### Table of band gaps for crystals of space group Pmc2_1

The table below lists band gaps for 8 crystals of space group Pmc2_1. These are calculated values, obtained with WC using GPAW. All structures used here come from an earlier relaxation with PBE. Keep in mind that the average atomic mass is simply worked out from the formula and involves no calculation of the crystal.

| crystal | mean atomic mass (u) | band gap (eV) |
|---|---|---|
| TiSiO4 | 23 | 3.605 |
| ZrSiO4 | 31 | 4.346 |
| HfSiO4 | 45 | 4.892 |
| Ni2SiGe | 55 | 0.000 |
| Ga2AsP | 61 | 0.771 |
| FeNiGe2 | 65 | 0.000 |
| HfCo2MoSi2 | 75 | 0.000 |
| NiPtSi2 | 77 | 0.000 |

In TiSiO4 3.605 eV, ZrSiO4 4.346 eV, HfSiO4 4.892 eV, where only one element moves down its group, the band gap goes up at each step. The mean atomic mass and the band gap broadly run in opposite directions here. A higher mean atomic mass usually means a smaller band gap, though not in every case. HfSiO4 and TiSiO4 are a case where the trend breaks. Although HfSiO4 has the higher mean atomic mass, at 45 u versus 23 u, its band gap is larger, at 4.892 eV versus 3.605 eV.